Maximum atomic spin moment, surface energy and mean nearest-neighbour distance of films with (11-20) faces

The table covers 9 films with (11-20) faces. Their maximum atomic spin moment, surface energy and mean nearest-neighbour distance were not measured but calculated, using PBEsol as implemented in VASP.

```
crystal         crystal structure   film  max. spin moment of an atom (μB)  surface energy (J/m²)  mean nearest-neighbour distance (Å)
KTiSe2(11-20)                 R3m  7.5 Å                             0.991                    0.3                               2.6370
FeTe(11-20)             NiAs type  8.0 Å                             1.653                    1.0                               2.5011
CsTmS2(11-20)                R-3m  4.0 Å                             1.675                    0.4                               2.7945
CoCu(11-20)               WC type  7.4 Å                             1.805                    2.3                               2.3568
CrSe(11-20)             NiAs type  3.7 Å                             2.660                    0.4                               2.4423
MnAsO3(11-20)                 R3m  5.5 Å                             3.548                    0.7                               1.8267
MgFeO2(11-20)                R-3m  8.9 Å                             3.600                    1.7                               2.0253
MnTe(11-20)              wurtzite  6.6 Å                             4.296                    0.4                               2.6544
RbGdSe2(11-20)               R-3m  6.3 Å                             6.770                    0.6                               2.9279
```

Of all entries, RbGdSe2(11-20) had the largest maximum atomic spin moment, at 6.770 μB, and KTiSe2(11-20) the smallest, at 0.991 μB. Across these crystals, the maximum atomic spin moment and the surface energy varied without any clear relation to each other.